### Volume per atom and density across a set of crystals that contain platinum

We have now calculated the volume per atom and density for 8 crystals that contain platinum, using PBE in VASP, and the results are collected in the table. Unlike the other columns, the mean atomic mass comes straight from the formula rather than from the calculations. Keep in mind that PBE typically overestimates volumes slightly, and the densities are slightly too low as a result.

| crystal | structure | mean atomic mass (u) | volume per atom (Å³) | density (g/cm³) |
|---|---|---|---|---|
| BePt3 | Cu3Au type | 149 | 14.12 | 17.47 |
| Pt2C | antifluorite | 134 | 13.35 | 16.68 |
| CuPt2 | P6/mmm | 151 | 15.22 | 16.50 |
| TaPtGe4 | P6/mmm | 111 | 17.29 | 10.67 |
| YPt | rock salt | 142 | 23.97 | 9.84 |
| Pt2Br3 | P6/mmm | 126 | 30.34 | 6.89 |
| ScPtCl4 | P4/mmm | 64 | 21.36 | 4.95 |
| MgTl2PtC6N6 | Fm-3m | 49 | 20.14 | 4.04 |

Where the density is higher, the volume per atom is usually smaller. YPt and MgTl2PtC6N6 go against this. The density of YPt is higher (9.84 g/cm³ versus 4.04 g/cm³), but its volume per atom, 23.97 Å³, is larger than the 20.14 Å³ of MgTl2PtC6N6. YPt ends up denser than MgTl2PtC6N6 despite its larger volume per atom, because its mean atomic mass is 142 u while that of MgTl2PtC6N6 is 49 u. The extra mass is enough to account for the difference.